**Computed mean nearest-neighbour distance, density of states near the Fermi level and maximum atomic spin moment for crystals that contain carbon**

Below are 8 crystals that contain carbon. For each one the table gives the mean nearest-neighbour distance, density of states near the Fermi level and maximum atomic spin moment, as calculated with PBE in VASP.

\begin{tabular}{lrrrr}
\hline
crystal & structure & mean nearest-neighbour distance (Å) & DOS within 0.2 eV of the Fermi level (states/eV per atom) & max. spin moment of an atom (μB) \\
\hline
VIn2CS & P-6m2 & 2.4534 & 0.643 & 0.8 \\
Zr2VCN2 & Immm & 2.2200 & 0.502 & 0.3 \\
Nb3CrC2N2 & P-6m2 & 2.1707 & 0.532 & 1.9 \\
ZrCrCN & R3m & 2.1652 & 0.490 & 2.4 \\
V3Ge2Sn2C3 & P3m1 & 2.1165 & 0.725 & 1.6 \\
Mn6GaInC2 & P4/mmm & 2.0884 & 0.766 & 2.6 \\
Mn6InGeC2 & P4/mmm & 2.0816 & 0.761 & 2.5 \\
Mn6AlGaC2 & P4/mmm & 2.0569 & 0.768 & 1.7 \\
\hline
\end{tabular}

On the whole, mean nearest-neighbour distance and density of states near the Fermi level pull in opposite directions here: where the mean nearest-neighbour distance is larger, the density of states near the Fermi level is usually lower. Exceptions exist. Take VIn2CS: its mean nearest-neighbour distance, 2.4534 Å, is larger than that of ZrCrCN, 2.1652 Å. Yet its density of states near the Fermi level, 0.643 states/eV per atom, is higher than that of ZrCrCN, 0.490 states/eV per atom. The table spans density of states near the Fermi level values from 0.490 states/eV per atom for ZrCrCN up to 0.768 states/eV per atom for Mn6AlGaC2.